## Oxygen vacancies: outward shift of the neighbours, maximum gap near the Fermi level and maximum shift of a host atom

This table lists the outward shift of the neighbours, maximum gap near the Fermi level and maximum shift of a host atom of 8 oxygen vacancies, which I calculated with PBEsol in the unnamed plane-wave code.

| crystal | crystal structure | defect | mean outward shift of neighbours (Å) | max. gap near the Fermi level (eV) | max. shift of a host atom (Å) |
|---|---|---|---|---|---|
| Ba2CoO4 | Pnma | O vacancy (3-fold site), cell of 27 atoms | 0.26 | 0.334 | 1.1 |
| WO3 | P4/ncc | O vacancy (next to 1 W), cell of 31 atoms | 0.53 | 1.218 | 0.5 |
| ZrTiPb2O6 | Cm | O vacancy (next to 1 Ti and 1 Zr), cell of 29 atoms | 0.04 | 1.371 | 0.2 |
| Mg4HfTiO8 | C2/m | O vacancy (next to 1 Hf and 3 Mg), cell of 27 atoms | -0.03 | 2.135 | 0.1 |
| Th2CeO6 | Immm | O vacancy (next to 2 Ce and 2 Th), cell of 35 atoms | 0.14 | 2.534 | 0.2 |
| ZrHf2TiO8 | Pm | O vacancy (next to 1 Hf and 2 Zr), cell of 23 atoms | 0.00 | 2.722 | 0.1 |
| Ba2LaTaO6 | R-3 | O vacancy, cell of 29 atoms | 0.03 | 2.802 | 0.1 |
| Si2GeSnO8 | P1 | O vacancy (site 6 of 8), cell of 23 atoms | -0.30 | 3.211 | 0.6 |

Most crystals with a larger outward shift of the neighbours come out with a smaller maximum gap near the Fermi level. Against this tendency, the maximum gap near the Fermi level of the O vacancy in Ba2LaTaO6 (2.802 eV) is larger than that of the O vacancy in Mg4HfTiO8 (2.135 eV), although the O vacancy in Ba2LaTaO6 has a larger outward shift of the neighbours (0.03 Å against -0.03 Å). The maximum gap near the Fermi level is largest for the O vacancy in Si2GeSnO8, at 3.211 eV, and smallest for the O vacancy in Ba2CoO4, at 0.334 eV.